Crystals of space group Pmn2_1: calculated densities

We consider 11 crystals of space group Pmn2_1. Their densities were calculated at the MACE-MPA-0 level with MACE and are listed in the table. The mean atomic mass needs no calculation, since it follows from the chemical formula alone.

```
crystal    mean atomic mass (u)  density (g/cm³)
Hf2SiPb                   148.1             11.8
IrRuSi2                    87.4             10.4
FeCoAs2                    66.2              8.2
CoNiGe2                    65.7              8.2
ZnBi2O6                    64.4              7.6
FeSeS                      55.6              6.2
InHO2                      37.0              5.9
TiNbSe4                    76.1              5.7
Li2CdGeO4                  32.9              4.4
Ga2SeS                     62.6              4.1
Al2PN                      24.7              2.8
```

In general, the mean atomic mass is higher where the density is higher, with some exceptions. An example that departs from the trend is ZnBi2O6. Its density of 7.6 g/cm³ lies above the 5.7 g/cm³ of TiNbSe4, yet its mean atomic mass is lower: 64.4 u against 76.1 u. The density of TiNbSe4 is below that of ZnBi2O6 even though the atoms of TiNbSe4 are heavier on average. This is explained by the volume per atom of 22.1 Å³ for TiNbSe4, compared with 14.1 Å³ for ZnBi2O6, since the density is the mean atomic mass over the volume per atom. The values of the density span a range between Al2PN, at 2.8 g/cm³, and Hf2SiPb, at 11.8 g/cm³.